For 9 crystals that contain aluminium, the table gives the minimum direct gap and mean nearest-neighbour distance as calculated with PBEsol+D3. The calculations were run in GPAW. The mean atomic mass follows from the formula of each crystal, so it is known before any calculation is run.

| crystal | structure | mean atomic mass (u) | minimum direct gap (eV) | mean nearest-neighbour distance (Å) |
|---|---|---|---|---|
| AlB3P4 | Amm2 | 23 | 0.3 | 2.02 |
| AlB3As4 | Amm2 | 45 | 0.4 | 2.12 |
| GaAlSb2 | P-4m2 | 85 | 0.6 | 2.64 |
| AlGa2As3 | I-4m2 | 65 | 0.9 | 2.45 |
| Al2TeSe | P3m1 | 65 | 1.3 | 2.54 |
| Al2Ga2AsP3 | Amm2 | 45 | 1.4 | 2.37 |
| Al2GaAs2P | P3m1 | 51 | 1.5 | 2.41 |
| Al2AsP | P3m1 | 40 | 1.8 | 2.39 |
| AlB3N4 | Amm2 | 14 | 3.2 | 1.60 |

The largest mean nearest-neighbour distance in the table belongs to GaAlSb2 (2.64 Å), and the smallest to AlB3N4 (1.60 Å). As a general tendency, the mean nearest-neighbour distance and the mean atomic mass rise together: crystals whose mean nearest-neighbour distance is larger usually have a higher mean atomic mass. One exception is Al2AsP compared with AlB3As4: its mean nearest-neighbour distance is larger, 2.39 Å against 2.12 Å, but its mean atomic mass of 40 u is lower than the 45 u of AlB3As4.